**The substitution energy and distance to the site's neighbours of magnesium-doped crystals**

This table gives the substitution energy and distance to the site's neighbours of 6 magnesium-doped crystals. The figures were calculated, using PBEsol within GPAW 26.7.0.

<table>
<tr><th>crystal</th><th>crystal structure</th><th>defect</th><th>substitution energy (eV)</th><th>mean distance to neighbours (Å)</th></tr>
<tr><td>NaH</td><td>rock salt</td><td>Mg-doped, cell of 32 atoms</td><td>1.326</td><td>2.0905</td></tr>
<tr><td>Si4GeSn</td><td>P3m1</td><td>Mg-doped, cell of 36 atoms</td><td>1.050</td><td>2.5301</td></tr>
<tr><td>Si10GeSn5</td><td>P2</td><td>Mg-doped, cell of 32 atoms</td><td>1.090</td><td>2.5896</td></tr>
<tr><td>LiGa2Pt</td><td>Heusler</td><td>Mg-doped, cell of 32 atoms</td><td>-0.151</td><td>2.7021</td></tr>
<tr><td>LuInAu2</td><td>Heusler</td><td>Mg-doped, cell of 32 atoms</td><td>-0.472</td><td>2.8560</td></tr>
<tr><td>Li</td><td>hcp</td><td>Mg-doped, cell of 48 atoms</td><td>-0.114</td><td>3.0611</td></tr>
</table>

- The distance to the site's neighbours and the substitution energy tend to move in opposite directions: a larger distance to the site's neighbours mostly goes with a lower substitution energy.
- The trend does not hold for Mg-doped Si10GeSn5 and Mg-doped Si4GeSn. Although the distance to the site's neighbours of Mg-doped Si10GeSn5 is larger (2.5896 Å against 2.5301 Å), its substitution energy of 1.090 eV is higher than the 1.050 eV of Mg-doped Si4GeSn.
- Of the crystals listed, Mg-doped Li has the largest distance to the site's neighbours (3.0611 Å) and Mg-doped NaH the smallest (2.0905 Å).

For the defects, which are neutral, the energies are quoted relative to exchanging atoms with the pure elements.